**Films that contain zirconium compared by density of states near the Fermi level and work function**

The table lists 8 films that contain zirconium with their density of states near the Fermi level and work function. We calculate all values with LDA in SIESTA 5.4.2. All structures are first relaxed with r2SCAN. Only then do we compute the values.

```
crystal          crystal structure    film  DOS within 0.2 eV of the Fermi level (states/eV per atom)  work function (eV)
YZrN2(11-20)                  R-3m  13.2 Å                                                       0.28               2.143
Zr3HfNbN5(010)                Imm2   4.5 Å                                                       0.46               2.427
Zr2TaC2N(001)               I4/mmm  13.7 Å                                                       0.35               3.060
Zr5HfAgAu2(100)               Fmm2   6.9 Å                                                       1.44               3.440
ZrVN2(10-10)                  R-3m   5.4 Å                                                       0.49               3.587
ZrOs2(10-10)              P6_3/mmc  13.4 Å                                                       1.13               3.655
ZrAu2(110)                  I4/mmm  10.0 Å                                                       0.51               4.487
ZrCuSiP(100)                P4/nmm   5.3 Å                                                       0.79               4.701
```

YZrN2(11-20) shows the smallest work function, 2.143 eV. ZrCuSiP(100) shows the largest, 4.701 eV. The table shows a trend. The work function is usually larger in crystals whose density of states near the Fermi level is higher.

An exception is Zr5HfAgAu2(100) against ZrAu2(110). Its density of states near the Fermi level is higher (1.44 states/eV per atom against 0.51 states/eV per atom), yet its work function is smaller (3.440 eV against 4.487 eV). Group the crystals. Those that contain nitrogen (4 of them) average 2.804 eV in work function. The remaining ones average 4.071 eV.